# Point defects in crystals that contain phosphorus: outward shift of the neighbours, maximum shift of a host atom and defect formation energy

We start from a table of 18 point defects in crystals that contain phosphorus. The columns give the outward shift of the neighbours, maximum shift of a host atom and defect formation energy, which were obtained from PBE calculations run in VASP.

| crystal | crystal structure | defect | mean outward shift of neighbours (Å) | max. shift of a host atom (Å) | defect formation energy (eV) |
|---|---|---|---|---|---|
| Rb6AsP | P-6m2 | Rb vacancy (next to 1 As, 3 P and 7 Rb), cell of 23 atoms | −0.17 | 0.616 | 0.47 |
| Ga4SbAs2P | Pm | Ga vacancy (next to 3 As and 1 Sb), −2.4% biaxial strain in the (001) plane, cell of 31 atoms | −0.38 | 0.550 | 2.34 |
| Al4SbAs2P | Pm | As vacancy (site 1 of 2), cell of 31 atoms | −0.20 | 0.540 | 3.65 |
| Cu3P | P-3c1 | Cu-on-P antisite, cell of 24 atoms | 0.03 | 0.518 | 0.51 |
| In3AsPN | P3m1 | N vacancy, cell of 23 atoms | 0.02 | 0.517 | −0.15 |
| AlIn3AsP3 | R3m | P vacancy, cell of 31 atoms | −0.15 | 0.473 | 2.67 |
| Ga4P3N | P-43m | P-on-Ga antisite, cell of 32 atoms | 0.46 | 0.461 | 1.23 |
| Zn2HgSn3P6 | P-4m2 | P-on-Zn antisite, cell of 24 atoms | 0.01 | 0.349 | 2.66 |
| Al2Ga2PN3 | Cm | N-on-P antisite, cell of 32 atoms | −0.25 | 0.331 | −2.12 |
| Al4AsP3 | Amm2 | Al-on-As antisite, −1% biaxial strain in the (001) plane, cell of 32 atoms | 0.09 | 0.280 | 3.65 |
| Cs4PBr | R-3m | P vacancy, cell of 23 atoms | 0.23 | 0.265 | 1.41 |
| K2Be2AsP | P-6m2 | Be vacancy (next to 3 P), cell of 23 atoms | 0.20 | 0.197 | 2.01 |
| AlGaInP3 | Cm | Ga vacancy, cell of 35 atoms | −0.07 | 0.196 | 4.47 |
| Ga6Sb2As3P | Pmm2 | Ga vacancy (site 3 of 6), cell of 23 atoms | −0.14 | 0.172 | 3.18 |
| FeP2 | Pnnm | P-on-Fe antisite, cell of 24 atoms | 0.11 | 0.144 | 2.26 |
| Al3As2P | I-4m2 | As-on-Al antisite (next to 4 As), cell of 30 atoms | 0.14 | 0.141 | 2.28 |
| GaP | I-4m2 | Ga vacancy, +1.2% biaxial strain in the (001) plane, cell of 31 atoms | −0.07 | 0.069 | 3.55 |
| In4As3P | I-42m | As-on-P antisite, cell of 32 atoms | 0.06 | 0.065 | −0.02 |

Plotting outward shift of the neighbours against defect formation energy for this table would show a scatter without a clear trend. The 3 crystals that contain nitrogen have a mean defect formation energy of −0.35 eV. For the others, the mean is 2.34 eV.

The defects are neutral, and their energies are for atoms exchanged with the pure elements.